## The lattice parameter a, density of states near the Fermi level and density of crystals of space group P-6m2 that contain selenium

The lattice parameter a, density of states near the Fermi level and density of 7 crystals of space group P-6m2 that contain selenium were computed with PBE+D3(BJ). The unnamed code was used for all runs, and the table shows the results.

| crystal | a (Å) | DOS within 0.2 eV of the Fermi level (states/eV per atom) | density (g/cm³) |
|---|---|---|---|
| VGaSe2S2 | 3.39 | 0.680 | 5.125 |
| ScNbSe4 | 3.46 | 1.041 | 5.641 |
| NbMoSe2S2 | 3.28 | 0.472 | 5.936 |
| TiMoSe4 | 3.36 | 0.228 | 6.263 |
| YNbTe2Se2 | 3.86 | 0.964 | 6.295 |
| TaMoTe2Se2 | 3.40 | 0.842 | 8.528 |
| ReWSe4 | 3.27 | 0.548 | 9.699 |

The largest lattice parameter a belongs to YNbTe2Se2, at 3.86 Å. The smallest belongs to ReWSe4, at 3.27 Å. The lattice parameter a and the density of states near the Fermi level tend to rise together. A larger lattice parameter a usually comes with a higher density of states near the Fermi level. TiMoSe4 and ReWSe4 go against this. TiMoSe4 has a larger lattice parameter a (3.36 Å against 3.27 Å), yet its density of states near the Fermi level is lower (0.228 states/eV per atom against 0.548 states/eV per atom). The 3 crystals that contain niobium have a mean lattice parameter a of 3.53 Å. The others have a mean of 3.35 Å.